**Calculated maximum atomic spin moment and maximum gap near the Fermi level for point defects in crystals that contain bismuth**

This entry covers 6 point defects in crystals that contain bismuth. Their maximum atomic spin moment and maximum gap near the Fermi level come from PBEsol calculations run in CP2K. All calculations start from structures that had already been relaxed with r2SCAN.

```json
[
  {"crystal": "BiFeO3", "crystal structure": "R3c", "defect": "Au-doped, cell of 40 atoms", "max. spin moment of an atom (μB)": 3.9, "max. gap near the Fermi level (eV)": 0.7},
  {"crystal": "Ga2BiSe4", "crystal structure": "P4/nnc", "defect": "Bi vacancy, cell of 27 atoms", "max. spin moment of an atom (μB)": 0.2, "max. gap near the Fermi level (eV)": 1.1},
  {"crystal": "SrBi2O6", "crystal structure": "P-31m", "defect": "Ti-doped, cell of 27 atoms", "max. spin moment of an atom (μB)": 0.2, "max. gap near the Fermi level (eV)": 1.4},
  {"crystal": "InBiO3", "crystal structure": "R3c", "defect": "Ge-doped, cell of 40 atoms", "max. spin moment of an atom (μB)": 0.6, "max. gap near the Fermi level (eV)": 1.7},
  {"crystal": "BiVO4", "crystal structure": "I4_1/a", "defect": "far pair of Cl dopants, cell of 24 atoms", "max. spin moment of an atom (μB)": 1.0, "max. gap near the Fermi level (eV)": 1.7},
  {"crystal": "Ba2BiSbCl2O4", "crystal structure": "Amm2", "defect": "Bi-on-Ba antisite (site 2 of 2), cell of 30 atoms", "max. spin moment of an atom (μB)": 0.7, "max. gap near the Fermi level (eV)": 2.2}
]
```

The maximum gap near the Fermi level ranges from 0.7 eV for Au-doped BiFeO3 up to 2.2 eV for the Bi-on-Ba antisite in Ba2BiSbCl2O4. No clear link between the maximum gap near the Fermi level and the maximum atomic spin moment shows up in these results.